This table covers 15 films that contain cobalt. The work function, density of states near the Fermi level and net spin moment per atom shown for each were computed with BLYP, and the runs were done in SIESTA. All calculations start from structures relaxed with PBEsol.

| crystal | crystal structure | film | work function (eV) | DOS within 0.2 eV of the Fermi level (states/eV per atom) | net moment per atom (μB) |
|---|---|---|---|---|---|
| FeCoPt2(110) | Pmmm | 4.3 Å | 4.66 | 1.060 | 1.5 |
| Ti2Co(001) | I4/mmm | 9.5 Å | 2.97 | 1.407 | 0.0 |
| CoAg(10-10) | R-3m | 6.2 Å | 4.15 | 1.128 | 0.9 |
| FeCo2NiB2(110) | Fmm2 | 5.4 Å | 4.13 | 0.786 | 0.8 |
| CoCu3(110) | Pmmm | 4.1 Å | 4.56 | 0.973 | 0.4 |
| FeCoSi(110) | – | 8 Å, Fe at the surface | 4.08 | 0.876 | 1.0 |
| FeCoNi(100) | I4mm | 3.7 Å | 3.71 | 1.192 | 1.7 |
| Co3Rh(311) | Cu3Au type | 5.4 Å | 3.94 | 1.347 | 1.6 |
| Mn2CoNi(110) | P4/mmm | 8.1 Å | 4.09 | 1.130 | 2.1 |
| CoPd(001) | C2/m | 4.4 Å | 4.58 | 1.260 | 1.2 |
| MnCoSi(100) | Pnma | 8.4 Å | 3.32 | 0.782 | 1.3 |
| MnCoNiPd(110) | Pmm2 | 8.5 Å | 4.19 | 0.925 | 1.6 |
| Fe5Co(010) | Cmmm | 17.9 Å | 4.26 | 0.730 | 2.3 |
| AlFe2Co(110) | P4/mmm | 3.9 Å | 3.95 | 0.924 | 1.6 |
| CoNiPt2(110) | Pmmm | 6.4 Å | 4.74 | 1.315 | 0.9 |

The net spin moment per atom is largest for Fe5Co(010), with 2.3 μB, and smallest for Ti2Co(001), with 0.0 μB. In this table there is no clear relation between the net spin moment per atom and the density of states near the Fermi level.